Density and elastic constant C44 of crystals that contain palladium

Here are density and elastic constant C44 for 6 crystals that contain palladium. Every value was calculated with PBE, using GPAW.

```
crystal    structure  density (g/cm³)  C44 (GPa)
Pd3Ru     Cu3Au type           11.731     115.76
Li2PdH4       I4/mmm            3.111       2.97
InPd       CsCl type           10.209      44.54
LiMgPd2      Heusler            6.800      49.84
LiMgCdPd       F-43m            6.032      46.70
Pd3Ir     Cu3Au type           14.159     111.61
```

By and large, the density is higher for crystals whose elastic constant C44 is higher. An exception shows up with Pd3Ru, whose elastic constant C44 of 115.76 GPa is higher than that of Pd3Ir (111.61 GPa). Its density, 11.731 g/cm³, is nonetheless lower than the 14.159 g/cm³ of Pd3Ir.

The highest density in the table belongs to Pd3Ir at 14.159 g/cm³, and the lowest to Li2PdH4 at 3.111 g/cm³. Splitting the table, the 3 crystals that contain lithium average 5.314 g/cm³ in density, and the others 12.033 g/cm³.